# Calculated Fermi velocity and density of states near the Fermi level for crystals of three elements

The table below lists the Fermi velocity and density of states near the Fermi level of 6 crystals of three elements, calculated with PBE+rVV10L in VASP. The crystal structures had been relaxed beforehand with LDA, a different method from the one used here. The mean atomic mass in the table is not a result of the calculations but follows directly from the formula.

| crystal | structure | mean Fermi velocity (×10⁵ m/s) | DOS within 0.2 eV of the Fermi level (states/eV per atom) | mean atomic mass (u) |
|---|---|---|---|---|
| NbNiSi | half-Heusler | 3.2 | 0.90 | 59.9 |
| La2ScTa | Pmm2 | 2.5 | 1.25 | 125.9 |
| La2ScV | Pmm2 | 2.3 | 1.20 | 93.4 |
| La2ScTi | Pmm2 | 1.7 | 1.52 | 92.7 |
| La2ScHf | Pmm2 | 2.0 | 1.59 | 125.3 |
| LiFeS2 | P-3m1 | 1.3 | 0.84 | 31.7 |

A higher density of states near the Fermi level mostly goes together with a higher mean atomic mass in this table. Exceptions exist, such as La2ScTi compared with La2ScTa. The density of states near the Fermi level of La2ScTi (1.52 states/eV per atom) is higher than that of La2ScTa (1.25 states/eV per atom), but its mean atomic mass (92.7 u) is lower than 125.9 u. Of all entries, La2ScHf has the highest density of states near the Fermi level, at 1.59 states/eV per atom, while LiFeS2 has the lowest density of states near the Fermi level, at 0.84 states/eV per atom.